Crystals that contain lanthanum: mean nearest-neighbour distance, elastic constant C11 and elastic constant C33

This table lists the mean nearest-neighbour distance, elastic constant C11 and elastic constant C33 of 14 crystals that contain lanthanum, calculated with PET-OMAD-S in UPET.

| crystal | mean nearest-neighbour distance (Å) | C11 (GPa) | C33 (GPa) |
|---|---|---|---|
| BaLaAl4 (P6/mmm) | 2.9359 | 106.4 | 33.71 |
| RbLaCl4 (R-3m) | 2.9293 | 82.9 | 37.47 |
| La8Se (P-62m) | 3.2126 | 28.3 | 40.91 |
| La6MgGa (P4/mmm) | 3.4283 | 49.9 | 50.11 |
| RbLaAsCl (R3m) | 3.0669 | 50.3 | 50.16 |
| LaCdGe (P6_3mc) | 2.8151 | 133.1 | 67.62 |
| CaLaSn6 (P4/mmm) | 3.3119 | 68.2 | 68.57 |
| La2AgPtGe2 (P-6m2) | 2.7769 | 164.4 | 69.48 |
| LaGa2 (P6/mmm) | 2.7424 | 139.1 | 75.71 |
| La2ZnAgSb4 (P-4m2) | 3.0135 | 101.9 | 76.70 |
| LaSb2As3 (P-6m2) | 2.9221 | 79.3 | 115.04 |
| LaScP (I4/mmm) | 2.8843 | 168.6 | 129.33 |
| La2Pd3Pt3 (P-4m2) | 2.9256 | 205.6 | 208.86 |
| LaC2 (I4/mmm) | 1.7495 | 158.5 | 317.27 |

Within the table, the mean nearest-neighbour distance is largest for La6MgGa, at 3.4283 Å, and smallest for LaC2, at 1.7495 Å. As a tendency, the elastic constant C11 is lower for crystals whose mean nearest-neighbour distance is larger. The tendency does not hold for La2Pd3Pt3 and LaGa2. Although the mean nearest-neighbour distance of La2Pd3Pt3 is larger (2.9256 Å compared with 2.7424 Å), its elastic constant C11, 205.6 GPa, is higher than that of LaGa2, 139.1 GPa. BaLaAl4 and La2Pd3Pt3 have nearly the same mean nearest-neighbour distance (2.9359 Å and 2.9256 Å) but clearly different values of the elastic constant C11 (106.4 GPa and 205.6 GPa). Whether all of these crystals can be made is beyond what such calculations show, and some of them exist only on paper.